## Computed density of states near the Fermi level and net spin moment per atom of selected crystals that contain bismuth

Using PBE in GPAW, I worked out the density of states near the Fermi level and net spin moment per atom for 10 crystals that contain bismuth, and these calculated values make up the table below.

| crystal | DOS within 0.2 eV of the Fermi level (states/eV per atom) | net moment per atom (μB) |
|---|---|---|
| BaCr2Bi2O (P4/mmm) | 0.7 | 0.985 |
| MnBiO3 (R3m) | 0.1 | 0.800 |
| FeRhBiAs (P3m1) | 1.1 | 0.497 |
| KTaFeBiO6 (P4mm) | 0.4 | 0.382 |
| Co4GeBi (P-6m2) | 1.2 | 0.331 |
| Ca2FeMoBi4 (P-4m2) | 0.6 | 0.320 |
| SrCrCdBiSe6 (F-43m) | 1.0 | 0.259 |
| VAlBi (P3_112) | 0.6 | 0.236 |
| RuBiO3 (R3m) | 0.5 | 0.173 |
| Ti2BiSbO6 (Cm) | 0.3 | 0.167 |

No clear trend links the net spin moment per atom to the density of states near the Fermi level in this set of results. BaCr2Bi2O comes out with the largest net spin moment per atom in the table, 0.985 μB, whilst Ti2BiSbO6 has the smallest net spin moment per atom, 0.167 μB.